For 11 crystals of four elements, the transverse speed of sound, formation energy and Young's modulus were calculated at the PBE level in the unnamed plane-wave code. The results are tabulated below.

| crystal | transverse speed of sound (km/s) | formation energy (eV/atom) | Young's modulus (GPa) |
|---|---|---|---|
| In2SiGeO7 (Imma) | 3.558 | -1.84 | 215 |
| AlGaIn2O6 (Pm) | 3.589 | -1.95 | 203 |
| Si14Ge4SnC (P1) | 4.254 | 0.10 | 146 |
| Ga7Sb3As2P2 (P1) | 2.720 | -0.26 | 91 |
| SiGe3Sn3C (R3m) | 2.385 | 0.35 | 78 |
| Zn4Cd3HgSe8 (R3m) | 1.859 | -0.59 | 51 |
| SiGeSnO6 (P1) | 2.315 | -1.88 | 50 |
| Ge3SnTe2Se2 (Pm) | 1.808 | -0.20 | 47 |
| ZnCd3Te2Se2 (Fmm2) | 1.718 | -0.54 | 43 |
| Cd2HgSe2S (I-4m2) | 1.600 | -0.49 | 41 |
| NaLi5MnCl8 (Immm) | 2.538 | -1.70 | 37 |

In most cases, the crystals with the higher Young's modulus also showed the higher transverse speed of sound. The trend did not hold for Zn4Cd3HgSe8 compared with NaLi5MnCl8. Although Zn4Cd3HgSe8 had the higher Young's modulus (51 GPa versus 37 GPa), its transverse speed of sound (1.859 km/s) was lower than that of NaLi5MnCl8 (2.538 km/s). Averaged over the 4 crystals that contain selenium, the transverse speed of sound was 1.746 km/s. For the rest it was 3.051 km/s. Si14Ge4SnC came out with the highest transverse speed of sound, 4.254 km/s. At the other end, Cd2HgSe2S gave 1.600 km/s.